## Gap between filled and empty levels, outward shift of the neighbours and maximum shift of a host atom: results for zirconium vacancies

The table below lists gap between filled and empty levels, outward shift of the neighbours and maximum shift of a host atom for 8 zirconium vacancies, calculated with PBEsol in GPAW 26.7.0.

\begin{tabular}{lrrrrr}
\hline
crystal & crystal structure & defect & gap between filled and empty levels (eV) & mean outward shift of neighbours (Å) & max. shift of a host atom (Å) \\
\hline
Zr2HfS6 & – & Zr vacancy, sheet, cell of 26 atoms & 1.3 & -0.327 & 1.943 \\
ZrHf2S6 & – & Zr vacancy, sheet, cell of 35 atoms & 1.1 & -0.300 & 0.776 \\
ZrS2 & – & Zr vacancy, sheet, cell of 35 atoms & 1.1 & -0.295 & 0.784 \\
ZrTiS4 & P2\_1/m & Zr vacancy, cell of 23 atoms & 0.6 & -0.239 & 1.331 \\
ZrO2 & P4\_2/nmc & Zr vacancy, cell of 23 atoms & 0.2 & 0.057 & 0.278 \\
Zr2SiGeO8 & P-4m2 & Zr vacancy, cell of 23 atoms & 0.1 & -0.031 & 0.409 \\
ZrTaS4 & – & Zr vacancy, sheet, cell of 35 atoms & 0.0 & -0.015 & 0.129 \\
Zr3SiO8 & Cmmm & Zr vacancy (site 1 of 2), cell of 23 atoms & 0.0 & 0.131 & 0.240 \\
\hline
\end{tabular}

In most pairs of crystals, the one with the larger gap between filled and empty levels has the smaller outward shift of the neighbours. The tendency does not hold for the Zr vacancy in ZrO2 and the Zr vacancy in Zr2SiGeO8. With gap between filled and empty levels values of 0.2 eV and 0.1 eV, the outward shift of the neighbours of the Zr vacancy in ZrO2 is larger: 0.057 Å against −0.031 Å. Of all entries, the Zr vacancy in Zr3SiO8 shows the largest outward shift of the neighbours and the Zr vacancy in Zr2HfS6 the smallest: 0.131 Å against −0.327 Å. Of the crystals, 5 contain sulfur. Their outward shift of the neighbours averages −0.235 Å, against 0.052 Å for the remainder.